**Substitution energy and distance to the site's neighbours calculated for gallium-doped crystals**

Calculated values of the substitution energy and distance to the site's neighbours are reported for 13 gallium-doped crystals. VASP was used throughout, with PBE as the method.

```
crystal     crystal structure                      defect  substitution energy (eV)  mean distance to neighbours (Å)
SrMg2FeH8               P-3m1  Ga-doped, cell of 36 atoms                      2.09                             1.74
Zn3Si2GeN6               P31m  Ga-doped, cell of 36 atoms                      1.10                             2.00
Sr2HfSnO6                I4/m  Ga-doped, cell of 40 atoms                      1.61                             2.04
AlCuSn2O6                  R3  Ga-doped, cell of 40 atoms                      2.78                             2.04
ZrSi2Ge3N8               Imm2  Ga-doped, cell of 28 atoms                      0.90                             2.07
SiGeSnN4                 Imma  Ga-doped, cell of 28 atoms                      0.97                             2.08
ScN                 rock salt  Ga-doped, cell of 32 atoms                      4.33                             2.25
Si7Ge                      Cm  Ga-doped, cell of 32 atoms                      0.47                             2.40
InP               zinc blende  Ga-doped, cell of 32 atoms                     -0.25                             2.42
Ba2AgSi3                 Fddd  Ga-doped, cell of 24 atoms                      0.21                             2.51
Co3RhSi4                   R3  Ga-doped, cell of 32 atoms                      0.56                             2.64
WGe2                   I4/mmm  Ga-doped, cell of 27 atoms                     -0.22                             2.75
Al2CdTe4             I4_1/amd  Ga-doped, cell of 28 atoms                      0.59                             2.77
```

- Of all entries, Ga-doped ScN shows the highest substitution energy (4.33 eV) and Ga-doped InP the lowest (-0.25 eV).
- Crystals with a larger distance to the site's neighbours tend to have a lower substitution energy.
- Contrary to this tendency, Ga-doped ScN has a larger distance to the site's neighbours than Ga-doped Zn3Si2GeN6 (2.25 Å against 2.00 Å), while its substitution energy is higher (4.33 eV against 1.10 eV).
- Nearly the same distance to the site's neighbours is calculated for Ga-doped AlCuSn2O6 (2.04 Å) and Ga-doped ZrSi2Ge3N8 (2.07 Å), while the values of the substitution energy, 2.78 eV and 0.90 eV, are clearly different.